Results for crystals of space group P4/mmm: elastic constant C33 and density

This table gives the elastic constant C33 and density of 11 crystals of space group P4/mmm as calculated with PET-OMat-S in UPET.

```
crystal     C33 (GPa)  density (g/cm³)
Li3Mn           31.32             1.89
Ca2SnPCl3       91.19             2.92
Ge2TeS         137.58             5.27
SrCoNO2        182.20             5.49
CoNiSi2Ge2     181.85             6.25
In2Ni          136.83             7.90
CuRu2          369.24             9.49
In2CuRh        113.65             9.61
Co2Ni5Pt       257.27            10.97
HfFePd6        225.29            11.75
GaAuRe2        270.73            17.33
```

The elastic constant C33 spans from 31.32 GPa for Li3Mn to 369.24 GPa for CuRu2. In most pairs of crystals, the one with the higher elastic constant C33 also has the higher density. The tendency does not hold for SrCoNO2 compared with In2CuRh. With 182.20 GPa its elastic constant C33 is higher than the 113.65 GPa of In2CuRh, while its density of 5.49 g/cm³ is lower than 9.61 g/cm³. A further exception is CuRu2: its elastic constant C33 of 369.24 GPa is higher than that of HfFePd6 (225.29 GPa), yet its density of 9.49 g/cm³ is lower than that of HfFePd6, which is 11.75 g/cm³.